**Calculated densities of crystals that contain boron**

Calculations with PBE in VASP give the densities listed below for 12 crystals that contain boron. The mean atomic masses are obtained from the formulas, not from the calculations.

```
crystal,structure,mean atomic mass (u),density (g/cm³)
BeB12,Pm-3m,10.67,1.94
LiAl5B,R-3m,21.81,2.35
CaB6,Pm-3m,14.99,2.44
Al3BP2,R-3m,25.62,2.78
Si2B3,Cm,17.72,2.78
BN,P4_2/mnm,12.41,3.31
SrB,R-3m,49.22,3.77
YB,R-3m,49.86,4.41
Cs2B3,P-3m1,59.65,4.58
CrB3,I4/mmm,21.11,4.93
GaB3As4,Pmm2,50.23,5.19
PbB2,I4/mmm,76.27,7.55
```

The density ranges from 1.94 g/cm³ for BeB12 to 7.55 g/cm³ for PbB2. On the whole, a higher density goes together with a higher mean atomic mass in this table.

An exception is found in BN and LiAl5B: although the density of BN is higher (3.31 g/cm³ against 2.35 g/cm³), its mean atomic mass is lower than that of LiAl5B (12.41 u against 21.81 u). The heavier atoms of LiAl5B would by themselves raise its density. Its volume per atom, however, is 15.4 Å³, against 6.2 Å³ for BN, and this is what makes LiAl5B the less dense of the two.